For 7 crystals that contain platinum, we calculated the minimum optical phonon frequency, density of states near the Fermi level and maximum zone-centre phonon frequency without LO shift with r2SCAN, using VASP, and the results are collected in the table below.

| crystal | min. optical phonon at Γ (cm⁻¹) | DOS within 0.2 eV of the Fermi level (states/eV per atom) | max. phonon at Γ, no LO shift (cm⁻¹) |
|---|---|---|---|
| InCuPt2 (P4/mmm) | 96.44 | 0.259 | 193 |
| PtW (P4/mmm) | 104.86 | 0.653 | 165 |
| Al4CoPt (P4/mmm) | 112.08 | 0.434 | 417 |
| PtIr (R-3m) | 110.39 | 1.258 | 199 |
| Au3Pt2 (R-3m) | 30.00 | 0.433 | 159 |
| Al3Pt (Cu3Au type) | 114.92 | 0.424 | 361 |
| PtPb2 (fluorite) | 91.55 | 0.468 | 100 |

The values of the density of states near the Fermi level span from 0.259 states/eV per atom, found for InCuPt2, to 1.258 states/eV per atom, found for PtIr. Within this table, the density of states near the Fermi level and the maximum zone-centre phonon frequency without LO shift show no clear relation to each other. The density of states near the Fermi level of Al4CoPt (0.434 states/eV per atom) is close to that of Au3Pt2 (0.433 states/eV per atom), whereas their maximum zone-centre phonon frequency without LO shift is clearly different (417 cm⁻¹ and 159 cm⁻¹).